## Crystals of space group P-6m2 compared by c-axis product of resistivity and mean free path, elastic constant C12 and basal-plane phonon-limited resistivity at 300 K

Listed below are 14 crystals of space group P-6m2 with their c-axis product of resistivity and mean free path, elastic constant C12 and basal-plane phonon-limited resistivity at 300 K, each worked out in the unnamed plane-wave code with PBEsol.

| crystal | c-axis product of resistivity and mean free path (×10⁻¹⁶ Ω m²) | C12 (GPa) | basal-plane phonon-limited resistivity at 300 K (μΩ cm) |
|---|---|---|---|
| Nb2VCN2 | 57.97 | 208 | 11.79 |
| BaAlSi | 40.46 | 35 | 56.10 |
| Ta2NbCN2 | 37.58 | 208 | 14.77 |
| SrCdSi | 31.35 | 39 | 51.85 |
| W2MoC3 | 25.20 | 244 | 9.33 |
| InAu2Sn | 14.41 | 87 | 10.11 |
| InAg2Au | 12.46 | 89 | 6.84 |
| InCu2Sn | 11.32 | 87 | 5.22 |
| Mo2SbAs | 10.93 | 103 | 23.80 |
| W2SiC | 10.75 | 189 | 25.38 |
| Mo2GeC | 9.89 | 170 | 28.22 |
| HfTiN2 | 8.25 | 156 | 26.83 |
| TiTaN2 | 6.41 | 190 | 31.00 |
| CuIr3 | 6.38 | 211 | 12.64 |

We looked for a connection between the elastic constant C12 and the basal-plane phonon-limited resistivity at 300 K in these data, but there is no clear one. Looking down the elastic constant C12 column, the largest value belongs to W2MoC3 (244 GPa) and the smallest to BaAlSi (35 GPa). Taking the 5 crystals that contain carbon on their own, their elastic constant C12 averages 204 GPa. For the remaining crystals the mean is 111 GPa.